Defect formation energy and gap between filled and empty levels of point defects in crystals that contain germanium

Using ABINIT at the PBEsol level, we obtain the defect formation energy and gap between filled and empty levels for 7 point defects in crystals that contain germanium. The table below summarizes them.

\begin{tabular}{lrrrr}
\hline
crystal & crystal structure & defect & defect formation energy (eV) & gap between filled and empty levels (eV) \\
\hline
Si14GeSn & P-42m & Si vacancy (site 1 of 5), cell of 31 atoms & 3.05 & 0.000 \\
Ge2SiN4 & Cc & Li interstitial, cell of 29 atoms & 2.78 & 0.000 \\
Si5Ge2 & R-3m & Ge vacancy (next to 1 Ge and 3 Si), cell of 41 atoms & 3.13 & 0.000 \\
In2SiGeO7 & Cm & O vacancy (site 4 of 5), cell of 32 atoms & 3.54 & 2.165 \\
Ga4GeO8 & C2/m & O vacancy (next to 1 Ga and 2 Ge), cell of 25 atoms & 4.29 & 2.418 \\
Si3GeO8 & Cmmm & Ge-on-Si antisite (site 1 of 2), cell of 24 atoms & 3.35 & 3.732 \\
Si2GeO6 & C2 & O vacancy (site 3 of 3), cell of 35 atoms & 4.11 & 4.573 \\
\hline
\end{tabular}

The table shows a general tendency for the gap between filled and empty levels to rise as the defect formation energy rises. The O vacancy in In2SiGeO7 and the Ge-on-Si antisite in Si3GeO8 depart from the trend. With a defect formation energy of 3.54 eV, the O vacancy in In2SiGeO7 exceeds the Ge-on-Si antisite in Si3GeO8 (3.35 eV), yet the gap between filled and empty levels of the O vacancy in In2SiGeO7, 2.165 eV, is smaller than that of the Ge-on-Si antisite in Si3GeO8, 3.732 eV.